Computed bulk modulus and maximum zone-centre phonon frequency without LO shift across crystals that contain cobalt

For 9 crystals that contain cobalt, the bulk modulus and maximum zone-centre phonon frequency without LO shift were calculated with PET-OMat-S using UPET. The results are given below. The mean atomic mass is not a calculated result but follows from the formula.

```
crystal             bulk modulus (GPa)  mean atomic mass (u)  max. phonon at Γ, no LO shift (cm⁻¹)
CoCuSiGe (Pmc2_1)                  134                  55.8                                 374.7
Fe5Co2Ni3 (P2/m)                   156                  57.3                                 285.9
MnCoPd2 (Pmmm)                     130                  81.7                                 216.5
Fe2CoPt (Cmcm)                     165                  91.4                                 265.8
TiCoSi4 (Amm2)                     130                  36.5                                 419.0
FeCoNiPd (Pmmm)                    179                  70.0                                 254.6
CoAuSi4 (R-3m)                     135                  61.4                                 345.8
FeCo2Pd (P-6m2)                    159                  70.0                                 258.7
Co2Ni2Si7Ge (Fmm2)                 147                  42.0                                 382.8
```

Of the crystals listed, TiCoSi4 has the highest maximum zone-centre phonon frequency without LO shift (419.0 cm⁻¹) and MnCoPd2 the lowest maximum zone-centre phonon frequency without LO shift (216.5 cm⁻¹). As a rule, though with exceptions, the crystals with a higher mean atomic mass have a lower maximum zone-centre phonon frequency without LO shift. The tendency does not hold for Fe2CoPt and FeCoNiPd. The mean atomic mass of Fe2CoPt is higher, 91.4 u against 70.0 u, but its maximum zone-centre phonon frequency without LO shift, 265.8 cm⁻¹, is higher than that of FeCoNiPd, 254.6 cm⁻¹. The 4 crystals that contain silicon have a mean maximum zone-centre phonon frequency without LO shift of 380.6 cm⁻¹, the others one of 256.3 cm⁻¹.